Films that contain indium: band gap, electron affinity and ionisation energy

We look at 9 films that contain indium. Their band gap, electron affinity and ionisation energy were calculated with r2SCAN. The code was VASP. The structures used here come from an earlier relaxation with PBEsol.

| crystal | crystal structure | film | band gap (eV) | electron affinity (eV) | ionisation energy (eV) |
|---|---|---|---|---|---|
| In2BSb3(100) | Imm2 | 4.2 Å | 1.07 | 3.8 | 4.91 |
| In5As2P3(100) | I-4m2 | 8.4 Å | 1.42 | 3.9 | 5.30 |
| InAs(110) | – | 13 Å, As at the surface | 0.91 | 4.2 | 5.09 |
| Al2InP3(010) | Imm2 | 11.9 Å | 1.39 | 4.4 | 5.79 |
| In5SbAs4(100) | I-4m2 | 6.6 Å | 0.41 | 4.5 | 4.88 |
| In3SbPN(11-20) | P3m1 | 8.1 Å | 0.26 | 4.5 | 4.75 |
| In2AsN(11-20) | R3m | 5.8 Å | 0.43 | 4.6 | 4.99 |
| In2O3(0001) | R-3c | 9.7 Å | 1.94 | 4.9 | 6.81 |
| InTe(110) | C2/m | 16.6 Å | 0.33 | 5.0 | 5.35 |

The largest band gap in the table belongs to In2O3(0001). The smallest belongs to In3SbPN(11-20). Band gap and ionisation energy tend to go together. Where the band gap is larger, the ionisation energy is usually higher too. In2BSb3(100) and InTe(110) are one exception. The band gap of In2BSb3(100) is larger (1.07 eV against 0.33 eV). But its ionisation energy is lower (4.91 eV against 5.35 eV).